Data for films that contain oxygen: calculated ionisation energy, minimum direct gap and electron affinity

This table collects calculated ionisation energy, minimum direct gap and electron affinity for 13 films that contain oxygen. The method throughout is PBEsol+U, and the program is SIESTA. The crystal structures were relaxed beforehand with PBEsol, a different method from the one used for the values here.

```
crystal           crystal structure    film  ionisation energy (eV)  minimum direct gap (eV)  electron affinity (eV)
TiSiO4(100)                    Cmmm   6.2 Å                    7.91                     3.60                   4.309
ZrTiO4(010)                    P2/c  10.2 Å                    7.81                     3.52                   4.418
HfTiO4(100)                  Pmn2_1   5.8 Å                    7.51                     4.41                   3.103
TiGe2O6(001)                     C2   5.8 Å                    7.25                     2.50                   4.749
TiSnO4(100)                  Pmn2_1   7.7 Å                    5.98                     1.43                   4.549
BaSrTiSnO6(100)                 I-4  11.3 Å                    5.90                     2.55                   3.455
MgTi2O5(001)                   Cmcm  10.0 Å                    5.81                     3.14                   3.065
TiO2(001)                  I4_1/amd  11.9 Å                    5.80                     2.05                   4.154
AlCuO2(100)                  Pna2_1  10.4 Å                    5.67                     1.83                   4.175
Cu2O(111)                     Pn-3m   4.9 Å                    5.56                     1.13                   4.475
AlInCu2O4(11-20)              P-3m1   4.6 Å                    4.84                     0.63                   4.230
ScInCu2O4(010)                 C2/m   4.9 Å                    4.50                     0.94                   3.644
Cs2CuAuO2(010)                 C2/m   5.8 Å                    2.05                     1.52                   0.548
```

The highest ionisation energy in the table belongs to TiSiO4(100) (7.91 eV). The lowest ionisation energy belongs to Cs2CuAuO2(010) (2.05 eV). Broadly, the minimum direct gap follows the ionisation energy: a higher ionisation energy mostly goes with a larger minimum direct gap.

One exception is TiSnO4(100). Its ionisation energy is higher than that of TiO2(001) (5.98 eV against 5.80 eV), yet its minimum direct gap is smaller (1.43 eV against 2.05 eV). TiGe2O6(001) and MgTi2O5(001) likewise go against the tendency. Of the two, TiGe2O6(001) has the higher ionisation energy (7.25 eV, compared with 5.81 eV for MgTi2O5(001)), and still its minimum direct gap of 2.50 eV is smaller than the 3.14 eV of MgTi2O5(001). Of the crystals listed, 8 contain titanium. Their mean ionisation energy is 6.75 eV, while that of the others is 4.52 eV.